The density of states near the Fermi level and work function shown below were not measured but calculated, with rev-vdW-DF2 in CP2K, for 11 films with (010) faces. Before these calculations, the crystal structures had already been relaxed with a different method, PBEsol.

```
crystal          crystal structure    film  DOS within 0.2 eV of the Fermi level (states/eV per atom)  work function (eV)
PtTeSe(010)                     Cm   5.9 Å                                                       0.44                5.25
NbTe2(010)                    C2/m   7.2 Å                                                       0.58                5.04
Ta2Mo2AsP3(010)                 Cm   8.3 Å                                                       0.60                4.88
NbWSi2Ge2(010)                  Cm   4.9 Å                                                       0.54                4.85
Ta3CN2(010)                   Amm2  18.3 Å                                                       0.34                4.73
Ge5C3(010)                      Cm   8.4 Å                                                       0.17                4.49
TaNb2C3(010)                  Immm   8.9 Å                                                       0.37                3.96
HfSi(010)                     Pnma   7.5 Å                                                       0.46                3.82
HfTiN(010)                    Cmmm   7.5 Å                                                       0.92                3.68
Hf2W2N5(010)                  C2/m   6.4 Å                                                       0.34                3.21
Ca2In(010)                    Pnma  10.6 Å                                                       0.90                3.20
```

Reading down the column, we find that the work function is largest for PtTeSe(010), at 5.25 eV, and smallest for Ca2In(010), at 3.20 eV. Sorting the table by work function leaves the values of density of states near the Fermi level in no recognisable order, so the two appear unrelated in this set.

Two crystals can be alike in one property and quite different in another. Hf2W2N5(010) and Ca2In(010) have nearly the same work function, 3.21 eV and 3.20 eV, but their density of states near the Fermi level differs clearly, at 0.34 states/eV per atom and 0.90 states/eV per atom. Among the crystals listed, 3 contain hafnium. Their work function averages 3.57 eV, compared with 4.55 eV for the others.